### Computed Grüneisen parameter, minimum optical phonon frequency and bulk modulus for crystals that contain carbon

With PBEsol in VASP, the Grüneisen parameter, minimum optical phonon frequency and bulk modulus were calculated for 6 crystals that contain carbon. The table collects the results.

```
crystal  structure  Grüneisen parameter at 300 K  min. optical phonon at Γ (cm⁻¹)  bulk modulus (GPa)
TaNbC2        R-3m                          1.90                           105.88              332.31
NbWC        P4/nmm                          1.58                           109.21              295.29
HfNbC          R3m                          1.14                           160.18              184.64
TiNbC          R3m                          1.01                           219.99              183.44
ZrNbC          R3m                          1.08                           180.46              171.13
ZrTiC          R3m                          0.92                           227.63              134.13
```

At the top end of the Grüneisen parameter range stands TaNbC2 with 1.90. The bottom end is ZrTiC with 0.92. Sorted by minimum optical phonon frequency, the crystals stand in exactly the reverse order of that by Grüneisen parameter, without exception.